Consider the 8 films that contain caesium in the table below, whose density of states near the Fermi level, mean nearest-neighbour distance and band gap have been obtained from PBEsol calculations run in GPAW.

| crystal | crystal structure | film | DOS within 0.2 eV of the Fermi level (states/eV per atom) | mean nearest-neighbour distance (Å) | band gap (eV) |
|---|---|---|---|---|---|
| CsCoCuS2(100) | I-4m2 | 5.7 Å | 0.6 | 2.430 | 0.00 |
| CsMnP(100) | P4/nmm | 3.8 Å | 0.7 | 2.595 | 0.00 |
| CsFe2As2(101) | I4/mmm | 3.6 Å | 0.7 | 2.565 | 0.00 |
| CsCd2(110) | – | 8 Å, Cd at the surface | 0.9 | 3.601 | 0.00 |
| CsRb2(110) | – | 8 Å, Rb at the surface | 1.2 | 4.905 | 0.00 |
| Cs5Na2Y7(10-10) | – | 8 Å, Na at the surface | 1.5 | 3.513 | 0.00 |
| Cs5Rb2Y7(10-10) | – | 8 Å, Rb at the surface | 1.7 | 3.489 | 0.00 |
| CsBa2(110) | – | 8 Å, Ba at the surface | 1.9 | 4.535 | 0.00 |

There is a general tendency for the mean nearest-neighbour distance to be larger in crystals whose density of states near the Fermi level is higher, even if not every pair follows it. One exception is Cs5Rb2Y7(10-10) compared with CsCd2(110). Its density of states near the Fermi level of 1.7 states/eV per atom exceeds the 0.9 states/eV per atom of CsCd2(110), while its mean nearest-neighbour distance of 3.489 Å is smaller than the 3.601 Å of CsCd2(110). The mean nearest-neighbour distance ranges from 2.430 Å for CsCoCuS2(100) up to 4.905 Å for CsRb2(110).